# Crystals of space group P4/mmm: calculated shear modulus and volume per atom

For 11 crystals of space group P4/mmm, the shear modulus and volume per atom given below were calculated with PBE using VASP. Volumes from PBE tend to be a little larger than measured ones, which makes the densities slightly too low.

\begin{tabular}{lrr}
\hline
crystal & shear modulus (GPa) & volume per atom (Å³) \\
\hline
NaLi2TlTe3 & 8.3 & 32.8 \\
Pb2SeS & 27.9 & 28.6 \\
YCd4BiO4 & 21.1 & 19.1 \\
BaCdO2 & 38.0 & 18.4 \\
TiAl & 69.8 & 16.2 \\
Ba2TiNbO6 & 100.3 & 13.6 \\
Al2RhRu & 111.0 & 13.5 \\
MnAl & 83.3 & 13.2 \\
VRuSi2 & 65.8 & 12.8 \\
GaInN2 & 103.3 & 11.6 \\
HfTiN2 & 171.0 & 10.8 \\
\hline
\end{tabular}

Among these crystals, NaLi2TlTe3 has the lowest shear modulus, 8.3 GPa, while that of HfTiN2 is highest, 171.0 GPa. A larger volume per atom tends to go with a lower shear modulus in this table. The tendency does not hold for Ba2TiNbO6 and VRuSi2. Although Ba2TiNbO6 has the larger volume per atom, 13.6 Å³ compared with 12.8 Å³, its shear modulus of 100.3 GPa is higher than the 65.8 GPa of VRuSi2.